# Exercise: defect formation energy, maximum shift of a host atom and outward shift of the neighbours for a set of barium vacancies

Consider the following 10 barium vacancies. Their defect formation energy, maximum shift of a host atom and outward shift of the neighbours were calculated using MACE at the MACE-MPA-0 level, and the results are given in the table.

| crystal | crystal structure | defect | defect formation energy (eV) | max. shift of a host atom (Å) | mean outward shift of neighbours (Å) |
|---|---|---|---|---|---|
| Ba2SrTi3O9 | Pmm2 | Ba vacancy, cell of 29 atoms | 8.05 | 0.12 | 0.04 |
| Ba2TiSnO6 | Fm-3m | Ba vacancy, cell of 29 atoms | 8.00 | 0.14 | 0.05 |
| BaI2 | P-62m | Ba vacancy (site 2 of 2), cell of 26 atoms | 5.59 | 0.44 | 0.19 |
| Ba2MgReO6 | Fm-3m | Ba vacancy, cell of 29 atoms | 4.06 | 0.12 | 0.04 |
| Ba3Ti2TaO9 | P-3m1 | Ba vacancy (site 1 of 2), cell of 29 atoms | 3.62 | 0.25 | 0.03 |
| BaCd2P2 | P-3m1 | Ba vacancy, cell of 29 atoms | 3.39 | 0.13 | 0.06 |
| BaSi2 | Pnma | Ba vacancy (9-fold site), cell of 23 atoms | 3.00 | 0.21 | 0.02 |
| BaZnSnSb2 | Cmc2_1 | Ba vacancy, cell of 29 atoms | 2.69 | 0.24 | -0.04 |
| BaPd2 | cubic Laves | Ba vacancy, cell of 23 atoms | 1.50 | 0.45 | -0.06 |
| Ba2NaTa3O9 | P-3m1 | Ba vacancy, cell of 29 atoms | 1.44 | 0.15 | 0.01 |

Of all the crystals listed, the Ba vacancy in BaI2 has the largest outward shift of the neighbours (0.19 Å) and the Ba vacancy in BaPd2 the smallest (-0.06 Å). Crystals with a higher defect formation energy tend, on the whole, to have a larger outward shift of the neighbours as well. This does not hold for every pair. Although the defect formation energy of the Ba vacancy in Ba2SrTi3O9 (8.05 eV) is higher than that of the Ba vacancy in BaCd2P2 (3.39 eV), the outward shift of the neighbours of the Ba vacancy in Ba2SrTi3O9 is smaller: 0.04 Å against 0.06 Å. Defect energies here refer to neutral defects, with atoms exchanged with the pure elements.